**Calculated linear thermal expansion coefficient at 300 K, Grüneisen parameter, elastic constant C44 and Debye temperature of crystals that contain yttrium**

For 13 crystals that contain yttrium, the linear thermal expansion coefficient at 300 K, Grüneisen parameter, elastic constant C44 and Debye temperature were calculated with PBEsol using VASP, and the results are given in the following table.

```
crystal               linear thermal expansion at 300 K (×10⁻⁶/K)  Grüneisen parameter at 300 K  C44 (GPa)  elastic Debye temperature (K)
Y2ScInN4 (P4mm)                                              9.75                           2.0       62.3                            532
YRh2 (cubic Laves)                                           8.59                           1.9       90.3                            358
YAgSb2 (P4/nmm)                                             14.49                           1.9       39.0                            257
YIn (CsCl type)                                             15.03                           1.8       51.3                            218
YPdBi (half-Heusler)                                        10.86                           1.8       42.8                            244
YNi2Si2 (I4/mmm)                                             9.73                           1.7       88.5                            480
YTlS2 (R-3m)                                                16.98                           1.7       31.2                            252
Cs2NaYF6 (Fm-3m)                                            30.90                           1.6       19.7                            265
LiYSe2 (R-3m)                                               20.73                           1.6       22.1                            287
Y3PbC (Pm-3m)                                                8.76                           1.3       57.3                            349
YZr3B8 (P6/mmm)                                              5.03                           1.3      244.9                            918
Y3TlC (Pm-3m)                                                8.24                           1.3       63.3                            359
YPO4 (I4_1/amd)                                              4.63                           0.8       74.2                            564
```

Of the crystals in the table, YZr3B8 had the highest Debye temperature, at 918 K, and YIn the lowest, at 218 K. The Debye temperature and the linear thermal expansion coefficient at 300 K generally moved in opposite directions: a higher Debye temperature mostly went with a smaller linear thermal expansion coefficient at 300 K. Compared with YPdBi, LiYSe2 had a higher Debye temperature, 287 K against 244 K, and yet a larger linear thermal expansion coefficient at 300 K, 20.73 ×10⁻⁶/K against 10.86 ×10⁻⁶/K, contrary to the tendency.